### Films with (010) faces: mean nearest-neighbour distance, minimum direct gap and ionisation energy

VASP was used to calculate the mean nearest-neighbour distance, minimum direct gap and ionisation energy of 12 films with (010) faces with PBE, and the results were entered in the table.

```
crystal         crystal structure                     film  mean nearest-neighbour distance (Å)  minimum direct gap (eV)  ionisation energy (eV)
Cs3ClO(010)                  Pnma                    6.7 Å                                 2.84                      0.9                   2.092
TlAgSe(010)                  Pnma                    9.4 Å                                 2.78                      1.3                   4.827
AlGaSbAs(010)                  Cm                   10.5 Å                                 2.52                      1.0                   4.849
AlGaInAs3(010)                  –  10 Å, As at the surface                                 2.51                      0.9                   4.959
AlIn4SbP4(010)                 Cm                    8.4 Å                                 2.51                      1.3                   5.141
B2AsN(010)                   C2/m                    5.2 Å                                 1.57                      0.5                   5.235
InCuTe2(010)                 C2/m                    4.1 Å                                 2.52                      1.7                   5.255
Ga3InAs4(010)                  Cm                    6.2 Å                                 2.50                      0.9                   5.260
AlGa2AsPN(010)                  –   7 Å, As at the surface                                 2.06                      1.8                   5.421
GaAlN2(010)                    Cm                    6.3 Å                                 1.85                      2.2                   5.844
ZnCdHgS3(010)                  Cm                    4.1 Å                                 2.35                      1.9                   5.903
CaF2(010)                  Pmc2_1                   12.5 Å                                 2.26                      5.7                   7.926
```

The ionisation energy ranged from 2.092 eV for Cs3ClO(010) to 7.926 eV for CaF2(010). Crystals with a higher ionisation energy tended to have a smaller mean nearest-neighbour distance. The tendency did not hold for ZnCdHgS3(010) and B2AsN(010). With a higher ionisation energy (5.903 eV against 5.235 eV), ZnCdHgS3(010) nevertheless had the larger mean nearest-neighbour distance of the two (2.35 Å against 1.57 Å). Another exception was found for InCuTe2(010) and AlGaInAs3(010). Although InCuTe2(010) had the higher ionisation energy, at 5.255 eV compared with 4.959 eV for AlGaInAs3(010), its mean nearest-neighbour distance (2.52 Å) was larger than that of AlGaInAs3(010) (2.51 Å). The ionisation energy was almost equal for B2AsN(010) (5.235 eV) and InCuTe2(010) (5.255 eV), whereas the mean nearest-neighbour distance was distinctly different (1.57 Å and 2.52 Å).